Computed values of cohesive energies in crystals that contain aluminium

The workflow computed cohesive energies for 10 crystals that contain aluminium. It used PBEsol as the method and VASP as the program. The results are collected in the following table. The calculations start from structures that had already been relaxed with r2SCAN. Unlike the other values, the mean atomic mass requires no calculation. The formula determines it.

```
crystal    structure  mean atomic mass (u)  cohesive energy (eV/atom)
AlInBAs3          Cm                 62.90                        4.0
Al3InN4        P-43m                 31.47                        5.5
LiAlO2           R3m                 16.48                        5.6
AlSb        P4_2/mnm                 74.37                        3.5
ZnAlSbSe         R3m                 73.27                        3.2
AlN        rock salt                 20.49                        6.0
LiAlO2      P4_12_12                 16.48                        5.8
Al3InAs4        Amm2                 61.93                        3.8
Al2O3         Cmc2_1                 20.39                        6.5
Be2AlCuS4      I-42m                 29.60                        4.6
```

The cohesive energy ranges from 3.2 eV/atom for ZnAlSbSe to 6.5 eV/atom for Al2O3. As a rule, the mean atomic mass is lower in crystals whose cohesive energy is higher. Compare AlN with LiAlO2 (R3m). The cohesive energy is 6.0 eV/atom for AlN and 5.6 eV/atom for LiAlO2 (R3m), so it is higher for AlN. The mean atomic mass is 20.49 u for AlN and 16.48 u for LiAlO2 (R3m), which is higher for AlN. Averaged over the 3 crystals that contain oxygen, the cohesive energy is 6.0 eV/atom. Averaged over the others, it is 4.4 eV/atom.